This table holds 18 crystals of space group F-43m. The Young's modulus, bulk modulus, elastic constant C44 and Poisson's ratio shown for each were calculated with SevenNet-l3i5 in SevenNet.

\begin{tabular}{lrrrr}
\hline
crystal & Young's modulus (GPa) & bulk modulus (GPa) & C44 (GPa) & Poisson's ratio \\
\hline
MgZnAl4O8 & 243 & 187 & 131.8 & 0.2839 \\
SiCO4 & 192 & 200 & 106.4 & 0.3394 \\
MgAl4CuO8 & 185 & 194 & 101.0 & 0.3406 \\
ZrNi4Pd & 183 & 186 & 76.2 & 0.3354 \\
HfTaW4 & 182 & 242 & 75.8 & 0.3747 \\
MgSc4ZnO8 & 175 & 141 & 81.4 & 0.2928 \\
LiBeCuIr & 156 & 193 & 86.3 & 0.3652 \\
Sc4ZnCdO8 & 150 & 139 & 70.8 & 0.3206 \\
MgZnIn4O8 & 148 & 137 & 66.6 & 0.3204 \\
CdFe5O8 & 112 & 147 & 63.3 & 0.3733 \\
AlW4S8 & 87 & 91 & 31.2 & 0.3398 \\
GaW4Se8 & 81 & 81 & 32.9 & 0.3334 \\
NbMnInCo & 74 & 144 & 32.1 & 0.4139 \\
TiSiO4 & 68 & 105 & 32.3 & 0.3928 \\
TaMnAlIr & 60 & 185 & 60.6 & 0.4462 \\
MgZrZnRu & 52 & 105 & 38.5 & 0.4172 \\
HfGeO4 & 50 & 90 & 23.6 & 0.4073 \\
CaLiAlAu & 36 & 51 & 15.2 & 0.3814 \\
\hline
\end{tabular}

I see a tendency for elastic constant C44 and bulk modulus to go up together, with some exceptions. Among the exceptions I count MgZnAl4O8 and HfTaW4. Here the crystal with the higher elastic constant C44, MgZnAl4O8 (131.8 GPa against 75.8 GPa), has the lower bulk modulus (187 GPa against 242 GPa).